### Calculated minimum direct gaps of crystals of three elements

This memo collects calculated minimum direct gaps for 7 crystals of three elements. The calculations were run with vdW-DF2 in SIESTA. Before these calculations, the structures were relaxed with rev-vdW-DF2. The mean atomic mass is taken from the formula of each crystal and was not calculated.

| crystal | structure | mean atomic mass (u) | minimum direct gap (eV) |
|---|---|---|---|
| AlB3N4 | Pmm2 | 14.4 | 3.0 |
| Mg3GeO4 | Cm | 26.2 | 2.6 |
| GeSn3O4 | Cm | 61.6 | 1.9 |
| ZnPb2O3 | P4/nmm | 88.0 | 1.2 |
| GePb3O4 | Cm | 94.8 | 1.7 |
| GeSb2Te4 | R3m | 118.1 | 0.2 |
| SnSb2Te4 | R-3m | 124.7 | 0.2 |

In most cases, a higher mean atomic mass goes together with a smaller minimum direct gap. Comparing GePb3O4 with ZnPb2O3 shows an exception. The mean atomic mass of GePb3O4 is higher (94.8 u against 88.0 u), while its minimum direct gap is larger (1.7 eV against 1.2 eV).